We calculated the maximum shift of a host atom, defect formation energy and outward shift of the neighbours of 15 aluminium vacancies in crystals that contain copper with PET-OMAD-S, using UPET, and collect the values below.

| crystal | crystal structure | defect | max. shift of a host atom (Å) | defect formation energy (eV) | mean outward shift of neighbours (Å) |
|---|---|---|---|---|---|
| Al9CuAgIr | P4mm | Al vacancy (next to 8 Al and 4 Ir), cell of 23 atoms | 0.1 | 0.4 | -0.1 |
| YAl8Cu4 | I4/mmm | Al vacancy (10-fold site), cell of 25 atoms | 0.2 | 0.7 | -0.1 |
| Al9CuAg2 | P4/mmm | Al vacancy (site 3 of 4), cell of 23 atoms | 0.3 | 0.3 | -0.1 |
| Al4Cu | Immm | Al vacancy (next to 8 Al and 4 Cu), cell of 34 atoms | 0.6 | 0.5 | -0.1 |
| Al3Cu2 | Immm | Al vacancy (next to 7 Al and 5 Cu), cell of 34 atoms | 0.3 | 0.5 | -0.1 |
| AlCu | P4/mmm | Al vacancy, +1.5% biaxial strain in the (001) plane, cell of 31 atoms | 0.1 | 0.4 | -0.1 |
| AlNiCu | Imm2 | Al vacancy, cell of 26 atoms | 0.2 | 2.5 | 0.0 |
| Al3Cu | P4/mmm | Al vacancy (next to 8 Al and 4 Cu), cell of 31 atoms | 0.1 | 0.8 | 0.0 |
| Al5Cu2AgIr2 | Cm | Al vacancy (next to 2 Ag, 2 Al, 3 Cu and 3 Ir), cell of 29 atoms | 0.3 | 2.3 | 0.0 |
| Al5Cu | P-3m1 | Al vacancy (site 2 of 5), cell of 47 atoms | 0.1 | 0.7 | 0.0 |
| MgAl2Cu | Cmcm | Al vacancy, cell of 31 atoms | 0.1 | 1.4 | 0.0 |
| Al2Cu | antifluorite | Al vacancy, cell of 47 atoms | 0.0 | 1.9 | 0.0 |
| AlCu6Sn | Pmm2 | Al vacancy, cell of 31 atoms | 0.0 | 2.2 | 0.0 |
| Al4CuPt3 | R3 | Al vacancy (next to 2 Cu and 5 Pt), cell of 31 atoms | 0.1 | 1.9 | 0.0 |
| AlCu2Sn | P-6m2 | Al vacancy, cell of 31 atoms | 0.1 | 1.7 | 0.1 |

In most pairs of crystals, the one with the higher defect formation energy also has the larger outward shift of the neighbours. Compare the Al vacancy in AlNiCu and the Al vacancy in AlCu2Sn: the defect formation energy is 2.5 eV for the Al vacancy in AlNiCu and 1.7 eV for the Al vacancy in AlCu2Sn, while the outward shift of the neighbours is 0.0 Å and 0.1 Å. Against the tendency, the outward shift of the neighbours of the Al vacancy in AlNiCu is smaller. No crystal in the table exceeds the defect formation energy of the Al vacancy in AlNiCu, and none falls below that of the Al vacancy in Al9CuAg2.